This page gathers density, effective electron mass and mean nearest-neighbour distance for 10 crystals of space group P4/mmm that contain oxygen. None of these numbers are measured. They come from r2SCAN calculations run in VASP.

| crystal | density (g/cm³) | electron mass (mₑ) | mean nearest-neighbour distance (Å) |
|---|---|---|---|
| ScAlBi2O6 | 8.14 | 0.19 | 2.0639 |
| LuSc2BiO6 | 7.32 | 0.45 | 2.1675 |
| ScAl2BiO6 | 6.70 | 1.30 | 1.9911 |
| KZr2BiO6 | 6.21 | 0.47 | 2.2244 |
| La2YAl3O9 | 6.21 | 0.53 | 2.0204 |
| Sr2Ti3PbO9 | 6.15 | 0.66 | 2.1187 |
| Ba4Zr3TiO12 | 6.13 | 0.78 | 2.2252 |
| BaSrO4 | 5.19 | 0.58 | 1.8770 |
| Mg2ZrHfO6 | 5.14 | 0.30 | 2.1886 |
| CsScNb2O7 | 4.78 | 0.51 | 2.0848 |

Ba4Zr3TiO12 comes out on top in mean nearest-neighbour distance, at 2.2252 Å, while BaSrO4 sits at the bottom with 1.8770 Å. We do not see any clear link between effective electron mass and mean nearest-neighbour distance for these crystals.